## Computed mean nearest-neighbour distance and surface energy for films with (10-10) faces

The table below holds the mean nearest-neighbour distance and surface energy of 17 films with (10-10) faces, obtained from MACE-MPA-0 calculations performed in MACE 0.3.16.

| crystal | crystal structure | film | mean nearest-neighbour distance (Å) | surface energy (J/m²) |
|---|---|---|---|---|
| RhPb(10-10) | P6/mmm | 11.4 Å | 2.7647 | 0.8 |
| GaSe(10-10) | NiAs type | 9.9 Å | 2.7241 | 0.2 |
| PbSnS2(10-10) | R-3m | 7.3 Å | 2.6906 | 0.2 |
| LaZnNi(10-10) | P-62m | 6.2 Å | 2.6732 | 1.0 |
| NiPd(10-10) | P-3m1 | 9.2 Å | 2.4907 | 1.4 |
| Al3Cu2(10-10) | P-3m1 | 7.2 Å | 2.4849 | 1.3 |
| HfNi2Sb(10-10) | P6_3/mmc | 7.2 Å | 2.4828 | 1.8 |
| CoPd(10-10) | R-3m | 3.9 Å | 2.4771 | 1.7 |
| Ni2Pd(10-10) | CdI2 type | 9.1 Å | 2.4607 | 1.9 |
| Al6Co2CuIr3(10-10) | P-3m1 | 3.6 Å | 2.4570 | 2.1 |
| MnFe2(10-10) | P-3m1 | 6.8 Å | 2.3878 | 2.7 |
| CoGe2(10-10) | CdI2 type | 5.3 Å | 2.3748 | 0.4 |
| Ti4Al2CN(10-10) | P-3m1 | 7.9 Å | 2.2136 | 2.5 |
| HfTa2C3(10-10) | P-3m1 | 8.3 Å | 2.1141 | 3.4 |
| Zr2HfN3(10-10) | P-3m1 | 5.5 Å | 2.1116 | 2.3 |
| InN(10-10) | wurtzite | 6.2 Å | 2.1115 | 1.2 |
| Ti2O(10-10) | CdI2 type | 7.7 Å | 2.0879 | 2.1 |

A higher surface energy mostly goes with a smaller mean nearest-neighbour distance. The trend does not hold for Al6Co2CuIr3(10-10) and InN(10-10). Although the surface energy of Al6Co2CuIr3(10-10) is higher (2.1 J/m² versus 1.2 J/m²), its mean nearest-neighbour distance, 2.4570 Å, is larger than that of InN(10-10), 2.1115 Å. NiPd(10-10) and CoGe2(10-10) break the trend as well: the surface energy of NiPd(10-10) is higher (1.4 J/m² against 0.4 J/m²), while its mean nearest-neighbour distance is larger (2.4907 Å against 2.3748 Å).